## Crystals with the Heusler structure: transverse speed of sound and minimum direct gap

For 8 crystals with the Heusler structure I computed the transverse speed of sound and minimum direct gap with PBEsol in VASP, and the results are collected in the table below.

```
crystal  transverse speed of sound (km/s)  minimum direct gap (eV)
Cs2BrCl                             1.453                     4.79
Cs2IBr                              1.221                     4.13
Cs2HgTe                             1.092                     1.96
NaLi2Sb                             2.709                     1.73
CsK2P                               1.690                     1.27
CsNa2Sb                             1.580                     0.80
Ba2AuP                              1.865                     0.79
NbAlFe2                             4.197                     0.19
```

There is a general tendency for the minimum direct gap to be smaller where the transverse speed of sound is higher, with some exceptions. The trend breaks for Cs2BrCl relative to Cs2HgTe, where a higher transverse speed of sound (1.453 km/s rather than 1.092 km/s) comes with a minimum direct gap that is larger, namely 4.79 eV rather than 1.96 eV. The mean transverse speed of sound is 1.407 km/s over the 5 crystals that contain caesium and 2.924 km/s over the others. Looking at the transverse speed of sound, the extremes are NbAlFe2 at 4.197 km/s and Cs2HgTe at 1.092 km/s.